Calculated elastic constant C13 and Debye temperature of crystals that contain tellurium

The table lists the calculated elastic constant C13 and Debye temperature of 15 crystals that contain tellurium. All values were obtained with PBEsol in VASP 6.6.1.

| crystal | structure | C13 (GPa) | elastic Debye temperature (K) |
|---|---|---|---|
| Cd2HgTe3 | P3m1 | 28.46 | 148.77 |
| TaNbTe8 | P422 | 12.93 | 182.50 |
| MgZnTe2 | R3m | 27.41 | 198.25 |
| AlAuTe2 | I-42d | 48.95 | 185.89 |
| Hg3Te2S | P3m1 | 31.76 | 139.49 |
| Ga2Te5 | I4/m | 9.68 | 189.63 |
| Ge4Te3S | R3m | 33.02 | 250.67 |
| CdTe | R3m | 28.05 | 159.49 |
| BeCd2Te3 | P3m1 | 31.29 | 186.85 |
| HgTe | P3_221 | 25.81 | 137.15 |
| GaAuTe2 | I-42d | 46.33 | 180.92 |
| Mg2Zn2CdTe5 | I-4m2 | 35.66 | 189.56 |
| Cd2HgTe2Se | I-4m2 | 39.01 | 156.07 |
| SrAl2Te4 | I422 | 16.77 | 196.64 |
| Cs2HgSnTe4 | I-42m | 7.56 | 109.35 |

The elastic constant C13 is highest for AlAuTe2 (48.95 GPa) and lowest for Cs2HgSnTe4 (7.56 GPa). The Debye temperature does not follow the elastic constant C13 in any clear way for these crystals.